Crystals that contain vanadium, maximum zone-centre phonon frequency without LO shift and density of states near the Fermi level from calculation

Calculations with PBEsol in SIESTA give the maximum zone-centre phonon frequency without LO shift and density of states near the Fermi level of the 8 crystals that contain vanadium shown in the table.

| crystal | structure | max. phonon at Γ, no LO shift (cm⁻¹) | DOS within 0.2 eV of the Fermi level (states/eV per atom) |
|---|---|---|---|
| VMo | CsCl type | 298 | 0.67 |
| VGa | Cmcm | 319 | 0.58 |
| TiVSi | half-Heusler | 326 | 1.05 |
| TiVGe2 | Pmmm | 360 | 0.72 |
| Ti3VSi2Ge2 | Pmmm | 395 | 0.67 |
| VC | rock salt | 575 | 0.54 |
| HfV3C4 | Pm-3m | 814 | 0.53 |
| VH2 | fluorite | 1395 | 0.45 |

The density of states near the Fermi level ranges from 0.45 states/eV per atom for VH2 to 1.05 states/eV per atom for TiVSi. A higher density of states near the Fermi level tends to go with a lower maximum zone-centre phonon frequency without LO shift. Although the density of states near the Fermi level of TiVSi is higher than that of VMo (1.05 states/eV per atom against 0.67 states/eV per atom), its maximum zone-centre phonon frequency without LO shift is higher (326 cm⁻¹ against 298 cm⁻¹). The comparison of TiVGe2 with VGa also runs counter to the tendency. The density of states near the Fermi level of TiVGe2 is higher (0.72 states/eV per atom against 0.58 states/eV per atom), while its maximum zone-centre phonon frequency without LO shift (360 cm⁻¹) is higher than that of VGa (319 cm⁻¹).